Table of mean nearest-neighbour distance, density and effective electron mass for crystals of space group R3m

The table lists mean nearest-neighbour distance, density and effective electron mass for 10 crystals of space group R3m. All values were calculated with AM05 in SIESTA 5.4.2.

\begin{tabular}{lrrr}
\hline
crystal & mean nearest-neighbour distance (Å) & density (g/cm³) & electron mass (mₑ) \\
\hline
NaBiSeS & 2.90 & 5.55 & 0.198 \\
CdPbSeS & 2.83 & 7.35 & 0.209 \\
KLaBrN & 2.79 & 4.46 & 0.438 \\
ZnCd3Te3Se & 2.67 & 5.77 & 0.066 \\
ZnCdSe2 & 2.52 & 5.39 & 0.078 \\
MgHgS2 & 2.49 & 4.89 & 0.118 \\
MgZn4Se2S3 & 2.39 & 4.10 & 0.150 \\
AlGa4As2P3 & 2.39 & 4.21 & 0.123 \\
MgZnO2 & 1.98 & 4.20 & 0.244 \\
AlInO3 & 1.95 & 5.68 & 0.255 \\
\hline
\end{tabular}

In this table, the effective electron mass does not clearly track the density.